# Crystals of four elements: mean nearest-neighbour distance, minimum direct gap and density

The table below lists the mean nearest-neighbour distance, minimum direct gap and density of 13 crystals of four elements. All values were calculated with PBEsol using VASP.

| crystal | mean nearest-neighbour distance (Å) | minimum direct gap (eV) | density (g/cm³) |
|---|---|---|---|
| AlCoBi2O6 (R3) | 1.9954 | 0.8 | 9.2 |
| La2NiHgO6 (R-3) | 2.0248 | 1.0 | 8.2 |
| ZrHf2SiO8 (I-4m2) | 1.8410 | 4.1 | 7.0 |
| Ba2Zr3SnO9 (P4/mmm) | 2.2501 | 3.1 | 6.2 |
| YSc2InN4 (Pmm2) | 2.2601 | 0.7 | 5.9 |
| Zr2NbAlO8 (I-4) | 1.8946 | 3.2 | 5.7 |
| Ti2SiGeO8 (C2/m) | 1.8466 | 1.1 | 4.7 |
| Mg3Hg2SeS4 (R3m) | 2.4932 | 0.2 | 4.6 |
| KP2HO6 (R32) | 1.7974 | 0.4 | 4.1 |
| NaScTi2O6 (P4/mmm) | 2.0455 | 1.9 | 3.9 |
| Mg3Cd3TeS5 (P3m1) | 2.4987 | 0.2 | 3.9 |
| SrC2N2O2 (C2/c) | 1.4013 | 5.6 | 2.8 |
| AlGaP2O8 (C2) | 1.5773 | 4.9 | 2.7 |

If we compare the mean nearest-neighbour distance with the minimum direct gap, we see a general tendency for a larger mean nearest-neighbour distance to come with a smaller minimum direct gap. We should not read too much into this tendency. For Ba2Zr3SnO9 the mean nearest-neighbour distance is 2.2501 Å and for KP2HO6 it is 1.7974 Å, so Ba2Zr3SnO9 has the larger mean nearest-neighbour distance. Its minimum direct gap, however, is larger, at 3.1 eV against 0.4 eV. The mean nearest-neighbour distance is almost the same for Ba2Zr3SnO9 and YSc2InN4, at 2.2501 Å and 2.2601 Å. Their minimum direct gaps, 3.1 eV and 0.7 eV, differ clearly.

It should be kept in mind that these calculations say nothing about whether every crystal here can be made. Some are known only as calculated structures.